# Formation energy and mean nearest-neighbour distance of crystals of space group C2/m

For 17 crystals of space group C2/m, the formation energy and mean nearest-neighbour distance were calculated with PBE, using VASP, and are listed in the table.

| crystal | formation energy (eV/atom) | mean nearest-neighbour distance (Å) |
|---|---|---|
| Mg5CdO6 | -2.39 | 2.1071 |
| Y2Sc3N5 | -1.79 | 2.2869 |
| Zr2NbN3 | -1.51 | 2.2603 |
| In2O3 | -1.50 | 2.1107 |
| Zr2Nb3N5 | -1.31 | 2.2085 |
| TiNbVN3 | -1.25 | 2.0817 |
| ZrHf2SnS8 | -1.22 | 2.5655 |
| Sr2TaInN4 | -0.63 | 2.2917 |
| Ti2WMoC4 | -0.49 | 2.1658 |
| NbW3Si8 | -0.37 | 2.6327 |
| BaGe2Pb | -0.28 | 3.0280 |
| CsKCr4As4 | -0.19 | 2.6184 |
| Cu2Pd5 | -0.06 | 2.6729 |
| KYAg8 | 0.00 | 2.8782 |
| Zn2Al5 | 0.02 | 2.8075 |
| Ni2Rh3 | 0.04 | 2.5877 |
| AlSn | 0.15 | 2.8197 |

As a rule, the formation energy is higher where the mean nearest-neighbour distance is larger, though the trend is not strict. The trend does not hold for BaGe2Pb and Ni2Rh3. Although BaGe2Pb has a larger mean nearest-neighbour distance (3.0280 Å versus 2.5877 Å), its formation energy is lower, at -0.28 eV/atom compared with 0.04 eV/atom. Of the crystals listed, 5 contain nitrogen. Their mean formation energy is -1.30 eV/atom, compared with -0.52 eV/atom for the others.